# Debye temperature, density and elastic constant C44 for a set of crystals that contain oxygen

Listed below are the calculated Debye temperature, density and elastic constant C44 of 16 crystals that contain oxygen. The calculations were done with AM05 in SIESTA 5.4.2.

| crystal | structure | elastic Debye temperature (K) | density (g/cm³) | C44 (GPa) |
|---|---|---|---|---|
| PbO | rock salt | 251.50 | 10.4 | 32.21 |
| ZnIn2O4 | spinel | 421.84 | 6.6 | 69.89 |
| Ba2ZrSnO6 | P4/mmm | 513.66 | 6.6 | 88.88 |
| MgIn2O4 | spinel | 442.85 | 5.7 | 69.39 |
| BaSnO3 | R-3 | 321.91 | 6.1 | 33.78 |
| GeO2 | rutile | 670.22 | 6.0 | 132.22 |
| CaO | rock salt | 670.19 | 3.4 | 79.73 |
| TiSnO3 | P4mm | 373.40 | 5.4 | 30.02 |
| BaNbO3 | cubic perovskite | 537.39 | 6.8 | 86.76 |
| BBiO4 | I-4 | 206.66 | 5.7 | 15.96 |
| InCuO2 | R-3m | 311.73 | 6.3 | 12.54 |
| SnSiO4 | F-43m | 300.81 | 2.5 | 26.09 |
| Sc2GaInO6 | R-3 | 520.68 | 5.0 | 51.78 |
| CaSnO3 | R-3 | 462.71 | 5.0 | 53.95 |
| Ba3GeO | Pm-3m | 234.50 | 5.4 | 24.97 |
| NiO | R-3m | 527.35 | 7.1 | 106.33 |

Of all entries, GeO2 shows the highest Debye temperature, at 670.22 K, while BBiO4 shows the lowest Debye temperature, at 206.66 K. Looking down the table, one sees that the elastic constant C44 mostly follows the Debye temperature: crystals with a higher Debye temperature usually have a higher elastic constant C44. Sc2GaInO6 is an exception to this trend: its Debye temperature is higher than that of ZnIn2O4 (520.68 K against 421.84 K), yet its elastic constant C44 is lower (51.78 GPa against 69.89 GPa). Here, too, the tendency does not hold for CaO compared with Ba2ZrSnO6. With 670.19 K, CaO has the higher Debye temperature of the two (against 513.66 K for Ba2ZrSnO6), but its elastic constant C44, 79.73 GPa, is lower than that of Ba2ZrSnO6, 88.88 GPa. GeO2 and CaO have nearly the same Debye temperature (670.22 K and 670.19 K), but their elastic constant C44 differs clearly: 132.22 GPa for GeO2 and 79.73 GPa for CaO.